Change in volume per atom and maximum atomic spin moment across point defects in crystals that contain magnesium

Below are the change in volume per atom and maximum atomic spin moment of 9 point defects in crystals that contain magnesium, all computed with PBEsol using VASP.

| crystal | crystal structure | defect | change in volume (%) | max. spin moment of an atom (μB) |
|---|---|---|---|---|
| MgZnSiO4 | Imma | Sb-doped, cell of 28 atoms | 4.568 | 0.254 |
| Mg4TiSiO8 | P3m1 | 6.25% F | 0.877 | 0.615 |
| MgTiB2O6 | R-3 | 14.3% Cu | -0.228 | 0.638 |
| MgSe2 | Pa-3 | I-doped, cell of 24 atoms | 2.576 | 0.355 |
| MgCr5Se8 | F-43m | Mo-doped, cell of 28 atoms | 1.046 | 3.600 |
| MgCuSi | P-62m | 11.1% Mn | -2.490 | 2.483 |
| MgZn3O4 | P3m1 | 16.7% Ag | 3.229 | 0.466 |
| MgF2 | P4_2/mnm | Cu-doped, −2.4% biaxial strain in the (001) plane, cell of 24 atoms | 0.685 | 0.750 |
| MgO | rock salt | Cu-doped, cell of 32 atoms | 0.028 | 0.602 |

Mo-doped MgCr5Se8 tops the table in maximum atomic spin moment with 3.600 μB, while Sb-doped MgZnSiO4 is at the bottom with 0.254 μB. Change in volume per atom and maximum atomic spin moment mostly run opposite: a larger change in volume per atom usually comes with a smaller maximum atomic spin moment. Compare Mo-doped MgCr5Se8 and MgTiB2O6 with 14.3% Cu: the change in volume per atom of Mo-doped MgCr5Se8 is larger (1.046 % against -0.228 %), but its maximum atomic spin moment is larger (3.600 μB against 0.638 μB). Averaged over the 5 crystals that contain oxygen, the maximum atomic spin moment is 0.515 μB. For the others it is 1.797 μB.